The table below lists the band gap and electron affinity of 8 films that contain aluminium, as calculated with r2SCAN in GPAW.

| crystal | crystal structure | film | band gap (eV) | electron affinity (eV) |
|---|---|---|---|---|
| AlN(110) | zinc blende | 18.6 Å | 3.348 | 2.5 |
| Al2SbP(110) | – | 9 Å, P at the surface | 1.062 | 4.2 |
| AlAs(110) | – | 12 Å, As at the surface | 1.386 | 4.2 |
| AlGa4As5(11-20) | R3m | 4.0 Å | 1.995 | 3.6 |
| Al2InSb3(100) | I-4m2 | 6.7 Å | 0.292 | 4.7 |
| AlBN2(010) | Cm | 6.7 Å | 2.513 | 2.6 |
| Al3As2P(100) | I-4m2 | 10.0 Å | 1.203 | 4.5 |
| Al2PN(100) | P-4m2 | 8.9 Å | 0.975 | 3.9 |

The band gap ranges from 0.292 eV for Al2InSb3(100) to 3.348 eV for AlN(110). Crystals with a larger electron affinity mostly have a smaller band gap. Compare Al3As2P(100) with Al2PN(100). The electron affinity of Al3As2P(100) is 4.5 eV, that of Al2PN(100) 3.9 eV, and yet the band gap of Al3As2P(100) (1.203 eV) is larger than that of Al2PN(100) (0.975 eV). Averaged over the 3 crystals that contain nitrogen, the band gap is 2.279 eV. Over the remaining crystals it is 1.188 eV.